For 8 sheets that contain selenium, the ionisation energy and band gap were calculated with r2SCAN+D3(BJ), using GPAW. The table collects the results. All calculations start from structures that had been relaxed with PBE+D3(BJ).

| crystal | form | ionisation energy (eV) | band gap (eV) |
|---|---|---|---|
| InSe | single layer | 6.3 | 2.045 |
| Bi2TeSe2 | single layer | 6.1 | 1.519 |
| Al2SeS | 2 layers | 6.1 | 2.068 |
| GeSnSe2S2 | 3 layers | 6.0 | 0.416 |
| BiSbTeSe2 | single layer | 5.8 | 1.194 |
| Bi2Se3 | 3 layers | 5.7 | 0.596 |
| Sb2Se3 | single layer | 5.6 | 0.830 |
| Bi2Te2Se | 3 layers | 5.1 | 0.537 |

The band gap ranges from 0.416 eV for GeSnSe2S2 to 2.068 eV for Al2SeS. The ionisation energy and the band gap tend to rise together: a higher ionisation energy usually comes with a larger band gap. GeSnSe2S2 and Sb2Se3 go against the tendency. With 6.0 eV against 5.6 eV, the ionisation energy of GeSnSe2S2 is higher, while its band gap, 0.416 eV, is smaller than that of Sb2Se3, 0.830 eV.